The table below lists the band gap, effective hole mass and effective electron mass of 10 crystals of space group P3m1, calculated with RPBE in SIESTA. The structures used here come from an earlier relaxation with PBEsol, a different method. Unlike the other columns, the mean atomic mass comes from the chemical formula, not from the calculations. Some of these crystals exist only on paper, and calculations like these do not show which of them can be made.

| crystal | band gap (eV) | hole mass (mₑ) | electron mass (mₑ) | mean atomic mass (u) |
|---|---|---|---|---|
| Si3CO8 | 5.07 | 1.335 | 0.8 | 18.69 |
| Si4PbC5 | 0.50 | 0.614 | 0.5 | 37.96 |
| Al5InN6 | 1.63 | 0.773 | 0.4 | 27.81 |
| ScGaInN3 | 1.69 | 0.678 | 0.4 | 45.25 |
| Y2ScAlIn4N8 | 1.05 | 0.623 | 0.2 | 51.32 |
| ScGa3In2N6 | 0.87 | 0.535 | 0.2 | 47.32 |
| Ga3In2BN6 | 0.84 | 0.424 | 0.2 | 44.47 |
| Mg4Cd4Te7Se | 1.51 | 0.346 | 0.1 | 94.94 |
| AlIn2AsP2 | 0.96 | 0.186 | 0.1 | 65.58 |
| AlGaIn4N6 | 0.36 | 0.223 | 0.1 | 53.34 |

The band gap ranges from 0.36 eV for AlGaIn4N6 up to 5.07 eV for Si3CO8. In most cases a crystal with a larger effective hole mass than another also has a larger band gap. Not every pair follows this. For Si4PbC5 and Mg4Cd4Te7Se the effective hole mass is 0.614 mₑ and 0.346 mₑ, and the band gap is 0.50 eV and 1.51 eV, so Si4PbC5 has the larger effective hole mass but the smaller band gap. Take the 7 crystals that contain indium. Their mean band gap is 1.06 eV, against 2.36 eV for the others.